Listed: lattice parameter a and maximum zone-centre phonon frequency without LO shift of 11 crystals of space group Fm-3m that contain fluorine, computed with PBEsol in VASP.

| crystal | a (Å) | max. phonon at Γ, no LO shift (cm⁻¹) |
|---|---|---|
| KNa2TlF6 | 9.17 | 501 |
| K2TlAgF6 | 8.96 | 413 |
| Rb2InAgF6 | 8.90 | 491 |
| K2InAgF6 | 8.84 | 502 |
| Cs2GaAgF6 | 8.75 | 494 |
| Cs2NaFeF6 | 8.68 | 477 |
| Tl2SnF6 | 8.63 | 539 |
| CaPbF6 | 8.62 | 564 |
| Rb2PdF6 | 8.53 | 595 |
| NaTl2RhF6 | 8.46 | 536 |
| NaAsF6 | 8.09 | 678 |

The maximum zone-centre phonon frequency without LO shift ranges from 413 cm⁻¹ for K2TlAgF6 to 678 cm⁻¹ for NaAsF6. A higher maximum zone-centre phonon frequency without LO shift mostly goes with a smaller lattice parameter a here. Against this trend, the lattice parameter a of KNa2TlF6 (9.17 Å) is larger than that of Cs2NaFeF6 (8.68 Å), even though the maximum zone-centre phonon frequency without LO shift of KNa2TlF6 (501 cm⁻¹) is higher than that of Cs2NaFeF6 (477 cm⁻¹).